### Table of band gap, effective electron mass and formation energy for crystals of space group Pmm2

PBE calculations in SIESTA 5.4.2 gave the band gap, effective electron mass and formation energy listed here for 6 crystals of space group Pmm2.

```
crystal,band gap (eV),electron mass (mₑ),formation energy (eV/atom)
NaZn2TlF6,3.8,0.629,-2.4042
BaZrHfPbO6,3.4,0.589,-3.0731
ZrHf2SnO8,2.3,0.448,-2.9786
NbPb2BiO6,1.6,0.563,-1.7382
Y2Sc3In3N8,1.0,0.263,-1.1817
BaCaAsI,0.6,0.309,-1.2782
```

The band gap ranges from 0.6 eV for BaCaAsI to 3.8 eV for NaZn2TlF6. On the whole, the band gap is larger where the effective electron mass is larger. NbPb2BiO6 goes against this: its effective electron mass is larger than that of ZrHf2SnO8 (0.563 mₑ against 0.448 mₑ), yet its band gap is smaller (1.6 eV against 2.3 eV).

Measured band gaps are usually larger than those calculated with PBE.